### Substitution energy and density of states near the Fermi level of copper-doped crystals

The substitution energy and density of states near the Fermi level given below were computed for 8 copper-doped crystals at the PBE level, with VASP 6.6.1 used for all runs.

```
crystal      crystal structure                                                                defect  substitution energy (eV)  DOS within 0.4 eV of the Fermi level (states/eV per atom)
AlNi                      R-3m  Cu-doped, +1.6% biaxial strain in the (0001) plane, cell of 32 atoms                     0.581                                                       0.48
Ni                         fcc                                            Cu-doped, cell of 27 atoms                     0.185                                                       1.52
KMn2As2                 I4/mmm                                            Cu-doped, cell of 25 atoms                     0.401                                                       0.57
NiPdPt2Si4                  Pm                                            Cu-doped, cell of 32 atoms                     1.154                                                       0.30
NaAlSi                    Cmme     Cu-doped, −1% biaxial strain in the (110) plane, cell of 24 atoms                     0.675                                                       0.22
CaAg                      Cmcm                                            Cu-doped, cell of 24 atoms                     0.452                                                       0.56
CoPdO2                    R-3m                                            Cu-doped, cell of 28 atoms                     1.706                                                       0.45
Co2Ni2Si7Ge               Fmm2                                            Cu-doped, cell of 24 atoms                     1.025                                                       0.32
```

The lowest substitution energy is obtained for Cu-doped Ni (0.185 eV) and the highest substitution energy for Cu-doped CoPdO2 (1.706 eV). Substitution energy and density of states near the Fermi level run roughly against each other: the crystals with a higher substitution energy mostly have a lower density of states near the Fermi level. Exceptions exist, such as Cu-doped CoPdO2 compared with Cu-doped NaAlSi. The substitution energy of Cu-doped CoPdO2 (1.706 eV) is higher than that of Cu-doped NaAlSi (0.675 eV), but its density of states near the Fermi level (0.45 states/eV per atom) is higher than 0.22 states/eV per atom.